Calculated band gap and volume per atom of crystals of space group P4/nmm that contain selenium

The table lists the band gap and volume per atom of 12 crystals of space group P4/nmm that contain selenium, calculated with PBEsol in GPAW.

| crystal | band gap (eV) | volume per atom (Å³) |
|---|---|---|
| CsNaSe | 1.34 | 37.0 |
| WSe3 | 0.00 | 33.4 |
| KNaSe | 2.02 | 30.9 |
| HgPbSe | 0.00 | 27.3 |
| Pb2SeS | 0.20 | 26.9 |
| RbLiSe | 2.38 | 25.8 |
| Cd2TeSe | 0.00 | 24.6 |
| AlAuTeSe | 0.00 | 22.4 |
| NaLiSe | 2.44 | 21.7 |
| Zn2SeS | 0.00 | 17.1 |
| CuBiSeO | 0.29 | 16.9 |
| MoSeO | 0.00 | 14.9 |

The volume per atom was largest for CsNaSe, with 37.0 Å³, and smallest for MoSeO, with 14.9 Å³. Sorting by the band gap did not bring the volume per atom into any clear order here. The 3 crystals that contain sodium had a mean volume per atom of 29.9 Å³. The others had a mean of 23.3 Å³.